The net spin moments per atom of the 9 crystals of two elements in the following table are calculated values, obtained with LDA as implemented in SIESTA. The crystal structures used here had been relaxed beforehand with PBEsol. The mean atomic mass listed in the table is not a result of the calculations but follows directly from the chemical formula.

| crystal | structure | net moment per atom (μB) | mean atomic mass (u) |
|---|---|---|---|
| Mn2Au5 | C2/m | 1.18 | 156.39 |
| VAu2 | Immm | 0.56 | 148.29 |
| Co6Ir | P-3m1 | 1.29 | 77.97 |
| Fe4Pd | Fmmm | 1.99 | 65.96 |
| Co5Ni | P2/m | 1.39 | 58.89 |
| CoNi | P4/nmm | 1.08 | 58.81 |
| FeNi2 | CdI2 type | 1.22 | 57.74 |
| MnFe3 | Fm-3m | 1.75 | 55.62 |
| VO2 | rutile | 0.31 | 27.65 |

No evident connection between the mean atomic mass and the net spin moment per atom emerges from these data. Taken separately, the 3 crystals that contain iron average 1.65 μB in net spin moment per atom, and the rest average 0.97 μB.